Calculated minimum direct gaps of crystals that contain aluminium

The table lists the minimum direct gaps of 7 crystals that contain aluminium, calculated with rSCAN in GPAW. The crystal structures were relaxed beforehand with a different method, r2SCAN. Mean atomic mass is derived from the formula, not from the calculations.

| crystal | structure | mean atomic mass (u) | minimum direct gap (eV) |
|---|---|---|---|
| VAlFe2 | Heusler | 47.4 | 0.4 |
| Y3Sc2AlN6 | P2/m | 39.0 | 0.6 |
| Al3Sb2As | P3m1 | 66.6 | 0.8 |
| Sc3Al3Ga2As8 | Cmm2 | 59.7 | 1.0 |
| Sc3Al3Ga2P8 | Cmm2 | 37.7 | 1.2 |
| Sc3Al3Ga2N8 | Cmm2 | 29.2 | 3.1 |
| AlF3 | R-3c | 21.0 | 9.1 |

The minimum direct gap ranges from 0.4 eV for VAlFe2 to 9.1 eV for AlF3. Sorting by mean atomic mass shows a tendency: a higher mean atomic mass is usually paired with a smaller minimum direct gap. The tendency does not hold for Al3Sb2As and VAlFe2. Although Al3Sb2As has the higher mean atomic mass, 66.6 u against 47.4 u, its minimum direct gap of 0.8 eV is larger than the 0.4 eV of VAlFe2. The minimum direct gap decreases steadily down the group in the series Sc3Al3Ga2N8 3.1 eV, Sc3Al3Ga2P8 1.2 eV, Sc3Al3Ga2As8 1.0 eV.